Crystals of space group Cm: band gap, effective hole mass and density

For 12 crystals of space group Cm, the band gap, effective hole mass and density were calculated with PBE+D3 in CP2K, and the results are collected in the table. The mean atomic mass requires no calculation beyond the formula, so it is not a computed result.

```
crystal        mean atomic mass (u)  band gap (eV)  hole mass (mₑ)  density (g/cm³)
GaAl3N4                       25.84            3.6           0.664              4.0
MgZn3S4                       43.59            2.3           0.503              3.5
MgZnSe2                       61.91            1.7           0.356              4.2
MgZn3Se4                      67.04            1.4           0.320              4.7
MgZn3O4                       35.56            1.2           0.642              4.8
MgZn3Te4                      91.36            1.2           0.256              5.1
Al3InSb2AsP                   68.15            0.8           0.159              4.2
Al4In8SbAsP10                 63.87            0.6           0.183              4.2
Bi4TeSe2S3                   121.76            0.5           0.337              7.1
Bi4TeSeS4                    117.07            0.5           0.288              6.9
Bi3SbTe3Se2S                 132.15            0.3           0.150              7.1
MgZn2Cd3O6                    49.02            0.3           0.281              5.6
```

The largest effective hole mass in the table belongs to GaAl3N4 (0.664 mₑ), the smallest to Bi3SbTe3Se2S (0.150 mₑ). As a rule, a larger effective hole mass goes with a lower mean atomic mass, though the pattern is not strict. One counterexample is Bi4TeSe2S3, whose effective hole mass of 0.337 mₑ is larger than that of Al4In8SbAsP10 (0.183 mₑ), although its mean atomic mass, 121.76 u, is higher than the 63.87 u of Al4In8SbAsP10. Of the crystals listed, 3 contain antimony. Their mean effective hole mass is 0.164 mₑ, while that of the others is 0.405 mₑ.